**Elastic constant C11, elastic constant C33 and bulk modulus calculated for crystals of four elements**

The following table reports calculated elastic constant C11, elastic constant C33 and bulk modulus for 10 crystals of four elements, obtained with PBEsol in VASP 6.6.1.

| crystal | structure | C11 (GPa) | C33 (GPa) | bulk modulus (GPa) |
|---|---|---|---|---|
| Ta2VMoC2 | P3m1 | 483.3 | 479.0 | 262.69 |
| ScNbGe2O8 | I-4m2 | 349.8 | 447.4 | 206.57 |
| Al3GaIn2N6 | P3m1 | 287.0 | 335.8 | 170.65 |
| HfBN2Cl | I-4m2 | 181.0 | 307.0 | 151.89 |
| La2TiPbO6 | R-3 | 218.0 | 146.1 | 103.57 |
| Ga2InB2As5 | I-4m2 | 158.1 | 154.7 | 84.58 |
| BaSnP2O8 | P-3m1 | 182.4 | 88.2 | 76.29 |
| Al2Ga2InAs5 | I-4m2 | 124.8 | 101.3 | 67.44 |
| Ba2CuIO2 | R-3m | 68.5 | 66.8 | 43.83 |
| Mg2HgTe2Se | I-4m2 | 65.6 | 44.4 | 41.03 |

With a bulk modulus of 262.69 GPa, Ta2VMoC2 stands at the upper end of the range, while Mg2HgTe2Se, at 41.03 GPa, marks the lower end. A higher bulk modulus is, for most of the crystals, accompanied by a higher elastic constant C33. This trend is not without exceptions. La2TiPbO6 has a higher bulk modulus than Ga2InB2As5 (103.57 GPa against 84.58 GPa), yet its elastic constant C33 is lower (146.1 GPa against 154.7 GPa). It should be kept in mind that such calculations do not establish whether every one of these crystals can be synthesised, and several exist only on paper.